What follows is a table of density, longitudinal speed of sound and density of states near the Fermi level for 7 crystals that contain palladium, computed with VASP at the r2SCAN+rVV10 level. The mean atomic mass is included for reference and comes from the formula, not from the calculations.

| crystal | structure | density (g/cm³) | longitudinal speed of sound (km/s) | DOS within 0.2 eV of the Fermi level (states/eV per atom) | mean atomic mass (u) |
|---|---|---|---|---|---|
| PdBi2 | I4/mmm | 11.745 | 2.65 | 0.416 | 175 |
| Au3Pd | P-6m2 | 17.283 | 3.51 | 0.390 | 174 |
| Hf2Pd | I4/mmm | 13.494 | 4.13 | 0.567 | 154 |
| HgPd3 | Cu3Au type | 13.472 | 4.00 | 0.942 | 130 |
| Ag3Pd | P-6m2 | 10.883 | 4.11 | 0.333 | 108 |
| Zr2Pd | I4/mmm | 8.058 | 5.03 | 0.628 | 96 |
| ScPd3 | Cu3Au type | 9.695 | 5.17 | 0.591 | 91 |

Among the crystals listed, the highest longitudinal speed of sound belongs to ScPd3 (5.17 km/s) and the lowest longitudinal speed of sound to PdBi2 (2.65 km/s). The longitudinal speeds of sound and mean atomic masses in the table broadly move in opposite directions, so that a crystal with a higher longitudinal speed of sound usually has a lower mean atomic mass. One departure from this trend is Hf2Pd: its longitudinal speed of sound of 4.13 km/s is higher than that of HgPd3 (4.00 km/s), yet its mean atomic mass, 154 u, is higher than the 130 u of HgPd3. Although the longitudinal speed of sound of Hf2Pd is close to that of Ag3Pd, at 4.13 km/s compared with 4.11 km/s, the two crystals have clearly different mean atomic masses, 154 u for Hf2Pd and 108 u for Ag3Pd.